## Calculated substitution energy and distance to the site's neighbours for carbon-doped crystals

I ran PBEsol calculations in VASP 6.6.1 for 15 carbon-doped crystals, and the table gives their substitution energy and distance to the site's neighbours.

| crystal | crystal structure | defect | substitution energy (eV) | mean distance to neighbours (Å) |
|---|---|---|---|---|
| MoN | P6_3mc | C-doped, cell of 32 atoms | 1.2 | 2.1493 |
| ScTaN2 | P6_3/mmc | C-doped, cell of 32 atoms | 2.3 | 2.1959 |
| Sc5InN6 | P-3m1 | C-doped, cell of 36 atoms | 4.1 | 2.2719 |
| Al4PN3 | Pm | C-doped, cell of 32 atoms | 3.0 | 1.9192 |
| CrN | I4/mmm | C-doped, cell of 32 atoms | 1.5 | 1.9895 |
| Zr2NbN3 | P-3m1 | C-doped, cell of 24 atoms | 1.8 | 2.2690 |
| Ti8N5 | P-4m2 | C-doped, cell of 26 atoms | 2.2 | 2.0990 |
| TaNb2N3 | P-6m2 | C-doped, cell of 24 atoms | 1.9 | 2.2144 |
| ZrHfN2 | P4/mmm | C-doped, cell of 32 atoms | 1.6 | 2.2532 |
| AlGa5N6 | R3 | C-doped, cell of 48 atoms | 3.9 | 1.9485 |
| ZrHf4N5 | R-3m | C-doped, cell of 30 atoms | 1.5 | 2.2319 |
| Al2GaN3 | I4/mmm | C-doped, cell of 30 atoms | 3.9 | 2.0581 |
| AlN | P6_3/mmc | C-doped, cell of 48 atoms | 4.7 | 1.9963 |
| Si2GeN4 | Pm | C-doped, cell of 28 atoms | 3.5 | 1.8302 |
| Na2BrN | P-6m2 | C-doped, cell of 32 atoms | 0.1 | 1.2189 |

I see no clear connection between the substitution energy and the distance to the site's neighbours of these crystals. For the crystals that contain zirconium, 3 in all, the mean distance to the site's neighbours comes to 2.2514 Å, against 1.9909 Å for the remaining ones. At the top of the distance to the site's neighbours range is C-doped Sc5InN6 with 2.2719 Å, and at the bottom is C-doped Na2BrN with 1.2189 Å.

All defects here are neutral. Their energies refer to atoms exchanged with the pure elements.